## Results for crystals that contain sulfur: mean nearest-neighbour distance and maximum zone-centre phonon frequency without LO shift

We calculate mean nearest-neighbour distance and maximum zone-centre phonon frequency without LO shift for 14 crystals that contain sulfur with MACE-MPA-0, using MACE, and list them below.

| crystal | mean nearest-neighbour distance (Å) | max. phonon at Γ, no LO shift (cm⁻¹) |
|---|---|---|
| CeSO (half-Heusler) | 2.64 | 287.7 |
| NaInS2 (R-3m) | 2.73 | 270.0 |
| WSnS4 (Imma) | 2.46 | 311.1 |
| Cd8TeSe3S4 (P3m1) | 2.63 | 264.4 |
| Ca2SeS (P-6m2) | 2.85 | 203.2 |
| ZrWS4 (I-4) | 2.29 | 376.5 |
| AgSbS2 (R3m) | 2.50 | 337.6 |
| MnAu2GeS4 (I-42m) | 2.35 | 294.0 |
| Hg3TeSeS (P3m1) | 2.70 | 220.7 |
| AlGaIn2S6 (Cm) | 2.41 | 356.8 |
| Ge2TeS3 (Ima2) | 2.48 | 289.5 |
| GaInS3 (R32) | 2.50 | 322.4 |
| MgCr2S4 (spinel) | 2.43 | 353.6 |
| NaAlCuS3 (Imm2) | 2.32 | 409.1 |

As a rule, where the maximum zone-centre phonon frequency without LO shift is higher, the mean nearest-neighbour distance is smaller. Not every pair follows the rule. The maximum zone-centre phonon frequency without LO shift of AgSbS2 is higher than that of MnAu2GeS4, 337.6 cm⁻¹ against 294.0 cm⁻¹, yet its mean nearest-neighbour distance, 2.50 Å, is larger than that of MnAu2GeS4, 2.35 Å. Whether every crystal listed can be made remains open, since calculations of this kind do not show it. Some exist only on paper.